Quantum ESPRESSO calculations with PW91 give the band gaps of the 7 crystals of space group Cm that contain tellurium listed here. All crystal structures had been relaxed with PBE prior to these calculations. The mean atomic mass is not a calculated result but follows from the formula.

| crystal | mean atomic mass (u) | band gap (eV) |
|---|---|---|
| Zn6Te5S | 88.53 | 0.72 |
| Sc2Ge2Te5 | 97.02 | 0.69 |
| Sc2Sn2Te5 | 107.26 | 0.51 |
| Hg6Te5S | 156.13 | 0.00 |
| Sc2GeSnTe5 | 102.14 | 0.45 |
| Cd6Te5S | 112.04 | 0.39 |
| Mg6Te5S | 67.99 | 1.99 |

- Where the band gap is larger, the mean atomic mass is usually lower.
- One departure: Sc2Sn2Te5 exceeds Sc2GeSnTe5 in band gap (0.51 eV against 0.45 eV), while its mean atomic mass of 107.26 u is higher than the 102.14 u of Sc2GeSnTe5.
- In the series Zn6Te5S 0.72 eV, Cd6Te5S 0.39 eV, Hg6Te5S 0.00 eV, the band gap decreases steadily.